Listed are 6 films that contain ruthenium with their electron affinity, ionisation energy, surface energy and mean nearest-neighbour distance, as calculated by r2SCAN in the unnamed plane-wave code.

\begin{tabular}{lrrrrrr}
\hline
crystal & crystal structure & film & electron affinity (eV) & ionisation energy (eV) & surface energy (J/m²) & mean nearest-neighbour distance (Å) \\
\hline
NbRuSb(110) & half-Heusler & 8.7 Å & 4.1 & 4.3 & 1.96 & 2.543 \\
SrRu2As2(100) & I4/mmm & 4.2 Å & 4.5 & 4.5 & 1.39 & 2.549 \\
RuS2(001) & Pnnm & 9.0 Å & 4.8 & 5.0 & 1.59 & 2.218 \\
RuP4(001) & P-1 & 11.6 Å & 4.7 & 5.1 & 1.54 & 2.216 \\
RuAs2(010) & Pnnm & 12.3 Å & 4.8 & 5.3 & 1.43 & 2.421 \\
RuWO4(001) & P-42\_1m & 5.7 Å & 4.9 & 5.7 & 1.61 & 1.829 \\
\hline
\end{tabular}

The ionisation energy and the mean nearest-neighbour distance tend to move in opposite directions, a higher ionisation energy usually being accompanied by a smaller mean nearest-neighbour distance. One departure from this is found for SrRu2As2(100) compared with NbRuSb(110). The ionisation energy is higher for SrRu2As2(100) (4.5 eV against 4.3 eV), but the mean nearest-neighbour distance is larger (2.549 Å against 2.543 Å). Of the crystals listed, SrRu2As2(100) has the largest mean nearest-neighbour distance, at 2.549 Å, and RuWO4(001) the smallest, at 1.829 Å.